Computed minimum optical phonon frequency, lattice parameter a and elastic constant C12 for crystals with the fluorite structure

This entry collects 16 crystals with the fluorite structure. For each one I list the minimum optical phonon frequency, lattice parameter a and elastic constant C12, calculated in MACE 0.3.16 at the MACE-MPA-0 level.

```
crystal  min. optical phonon at Γ (cm⁻¹)   a (Å)  C12 (GPa)
VH2                                 1163  4.2122      146.1
NbH2                                1095  4.5528      195.7
SnO2                                 320  5.0969       68.1
CoSi2                                314  5.3786      169.9
NiSi2                                263  5.4470      135.8
HfO2                                 233  5.0728       81.1
RuSi2                                217  5.6807      171.8
ZrO2                                 180  5.1581       91.9
ZrS2                                 168  6.2638       71.8
BaF2                                 163  6.3018       40.9
NiCu2                                161  5.5281       93.5
CoCu2                                152  5.5982       84.8
ZrSe2                                130  6.5881       63.0
NiAs2                                130  5.9009       95.8
PtSn2                                109  6.5598       59.4
HgSn2                                 57  7.0991       38.2
```

The minimum optical phonon frequency and the lattice parameter a tend to move in opposite directions in this table, although a few rows break the pattern. ZrS2 and CoCu2 do not fit the trend: minimum optical phonon frequency 168 cm⁻¹ against 152 cm⁻¹, yet lattice parameter a 6.2638 Å against 5.5982 Å, so the lattice parameter a of ZrS2 is larger. VH2 has the highest minimum optical phonon frequency in the table (1163 cm⁻¹), and HgSn2 has the lowest minimum optical phonon frequency (57 cm⁻¹).